What follows is a table of maximum shift of a host atom and density of states near the Fermi level for 14 hafnium vacancies, computed with the unnamed code at the PBE level.

```
crystal    crystal structure                                              defect  max. shift of a host atom (Å)  DOS within 0.4 eV of the Fermi level (states/eV per atom)
Hf4CN3                  Cmmm  Hf vacancy (next to 2 C and 4 N), cell of 31 atoms                          0.110                                                      0.219
HfN                rock salt                        Hf vacancy, cell of 31 atoms                          0.054                                                      0.294
HfTaC2                  R-3m                        Hf vacancy, cell of 27 atoms                          0.090                                                      0.213
HfMoN2                 P-6m2                        Hf vacancy, cell of 31 atoms                          0.156                                                      0.522
Hf3Ti2N5                R-3m          Hf vacancy (site 2 of 2), cell of 39 atoms                          0.110                                                      0.349
Hf2Te3S3                   –   Hf vacancy (site 1 of 2), sheet, cell of 31 atoms                          0.482                                                      0.161
HfTaNb2C3                R3m                        Hf vacancy, cell of 27 atoms                          0.114                                                      0.413
HfCoNiSi2              I-4m2                        Hf vacancy, cell of 24 atoms                          0.068                                                      0.668
Hf2W2C3                 R-3m                        Hf vacancy, cell of 27 atoms                          0.189                                                      0.412
Hf2CN                   C2/m          Hf vacancy (site 2 of 3), cell of 23 atoms                          0.151                                                      0.299
ScHf3Al12               P4mm          Hf vacancy (site 2 of 3), cell of 31 atoms                          0.159                                                      0.329
Hf6NiSb2               P-62m         Hf vacancy (14-fold site), cell of 26 atoms                          0.164                                                      0.736
ZrHf3C4                 Pmmm          Hf vacancy (site 1 of 2), cell of 31 atoms                          0.109                                                      0.259
Hf3NbC4                 R-3m          Hf vacancy (site 2 of 2), cell of 31 atoms                          0.087                                                      0.307
```

No clear trend connects the maximum shift of a host atom with the density of states near the Fermi level here. The density of states near the Fermi level is highest for the Hf vacancy in Hf6NiSb2, with 0.736 states/eV per atom, and lowest for the Hf vacancy in Hf2Te3S3, with 0.161 states/eV per atom.